Point defects in crystals that contain sulfur, calculated defect formation energy and maximum gap near the Fermi level

The table lists the defect formation energy and maximum gap near the Fermi level of 11 point defects in crystals that contain sulfur, calculated with r2SCAN+rVV10 in VASP 6.6.1.

| crystal | crystal structure | defect | defect formation energy (eV) | max. gap near the Fermi level (eV) |
|---|---|---|---|---|
| MoS2 | P6_3/mmc | Mo-on-S antisite, cell of 24 atoms | 8.2 | 0.220 |
| Mn2Ga2S5 | P-3m1 | H interstitial, cell of 37 atoms | 1.2 | 0.264 |
| ZrPtTeS3 | P3m1 | S-on-Te antisite, cell of 24 atoms | -0.4 | 0.402 |
| TaReMo2S8 | Pmm2 | S vacancy (site 2 of 4), cell of 23 atoms | 3.4 | 0.511 |
| GeSb2S4 | R3m | O interstitial, cell of 29 atoms | -1.5 | 0.616 |
| Mo2SBr2 | Cmcm | Mo interstitial, cell of 31 atoms | 3.6 | 0.647 |
| Ge4TeSe2S | Pm | Te vacancy, cell of 31 atoms | 1.8 | 0.700 |
| Ge2Sn2Se3S | Pm | Se vacancy (site 4 of 6), cell of 31 atoms | 2.4 | 0.729 |
| CdSn5S6 | Pm | Cd-on-Sn antisite (site 3 of 5), cell of 24 atoms | 0.2 | 0.837 |
| NiPS3 | C2/m | Ni-on-S antisite (site 2 of 2), cell of 30 atoms | 2.0 | 0.949 |
| Ge3SnSe3S | Pm | Sn vacancy, cell of 31 atoms | 1.9 | 1.130 |

No clear link between defect formation energy and maximum gap near the Fermi level appears here. Of all entries, the Mo-on-S antisite in MoS2 has the highest defect formation energy, at 8.2 eV, and the O interstitial in GeSb2S4 the lowest, at -1.5 eV. Mean defect formation energy: 5.1 eV for the 3 crystals that contain molybdenum, 0.9 eV for the rest.

The defects are neutral, and their energies refer to atoms exchanged with the pure elements.